Below are 16 point defects in crystals that contain cadmium. The defect formation energy and maximum gap near the Fermi level in the table come from PBEsol calculations run in Quantum ESPRESSO 7.5.

| crystal | crystal structure | defect | defect formation energy (eV) | max. gap near the Fermi level (eV) |
|---|---|---|---|---|
| MgCdSn2O6 | R3 | Cd vacancy, cell of 39 atoms | 5.7 | 1.87 |
| Li2CdSiO4 | C2/m | O vacancy (5-fold site), −2.4% biaxial strain in the (001) plane, cell of 23 atoms | 5.2 | 1.31 |
| MgZn2CdO4 | P3m1 | O vacancy (next to 3 Mg and 1 Zn), cell of 31 atoms | 5.2 | 0.47 |
| Mg3CdO4 | Pm | Cd vacancy, cell of 31 atoms | 5.1 | 1.89 |
| Zn2CdHgS4 | P3m1 | Zn vacancy (site 1 of 2), +2.4% biaxial strain in the (0001) plane, cell of 31 atoms | 3.7 | 0.86 |
| Zn4CdSe5 | R3m | Se vacancy (site 3 of 5), cell of 29 atoms | 3.6 | 1.01 |
| ZnCd2Te2S | P3m1 | Te-on-Cd antisite (next to 3 S and 1 Te), cell of 24 atoms | 2.7 | 0.35 |
| Cd2AsI | R3m | Cd-on-As antisite, cell of 28 atoms | 1.6 | 0.58 |
| Zn2Cd2SeS3 | Pm | Se interstitial, cell of 33 atoms | 1.6 | 0.96 |
| Cd4TeSe2S | Pm | Cd interstitial, −1% biaxial strain in the (001) plane, cell of 33 atoms | 1.6 | 0.25 |
| MgZn4CdO6 | Cm | O interstitial, cell of 25 atoms | 1.6 | 0.84 |
| MnCdS2 | R3m | Mn vacancy, cell of 27 atoms | 1.4 | 0.28 |
| Cd2TeSe | P-4m2 | Te-on-Se antisite, cell of 32 atoms | 0.4 | 0.44 |
| Na2Cd3S4 | P-43m | Na interstitial, cell of 37 atoms | -0.3 | 1.29 |
| In2CdSe4 | P-42m | F interstitial, cell of 29 atoms | -1.6 | 0.91 |
| BeCdSeS | Pmm2 | F interstitial, cell of 33 atoms | -2.0 | 1.61 |

Sorting by defect formation energy does not put the maximum gap near the Fermi level in any recognizable order. Compare the O vacancy in MgZn2CdO4 and the Cd vacancy in Mg3CdO4: almost equal in defect formation energy (5.2 eV vs. 5.1 eV), yet the maximum gap near the Fermi level differs clearly (0.47 eV vs. 1.89 eV). The 3 crystals that contain tellurium have a mean maximum gap near the Fermi level of 0.35 eV, against 1.07 eV for the rest. The Cd interstitial in Cd4TeSe2S sits at the low end with a maximum gap near the Fermi level of 0.25 eV, and the Cd vacancy in Mg3CdO4 at the high end with 1.89 eV.